Calculated ionisation energy, band gap and electron affinity of sheets that contain sulfur

Using CP2K and LDA, we obtained the ionisation energy, band gap and electron affinity of 6 sheets that contain sulfur, listed in the table that follows. All structures were taken from an earlier relaxation with rev-vdW-DF2.

```
crystal,form,ionisation energy (eV),band gap (eV),electron affinity (eV)
Sc2Ge2S5,2 layers,6.28,0.90,5.37
CrSBr,single layer,5.98,0.28,5.71
GePbS3,2 layers,5.88,1.77,4.11
MnBi2S4,single layer,5.69,0.74,4.94
CrPS4,single layer,5.63,0.58,5.05
MnSnP2S6,2 layers,5.56,1.07,4.49
```

On the whole, the band gap falls as the electron affinity rises. The trend does not hold for Sc2Ge2S5 and MnBi2S4. Although the electron affinity of Sc2Ge2S5 is larger (5.37 eV versus 4.94 eV), its band gap (0.90 eV) is larger than that of MnBi2S4 (0.74 eV). Of all the entries, GePbS3 reaches the largest band gap (1.77 eV), while CrSBr has the smallest band gap (0.28 eV).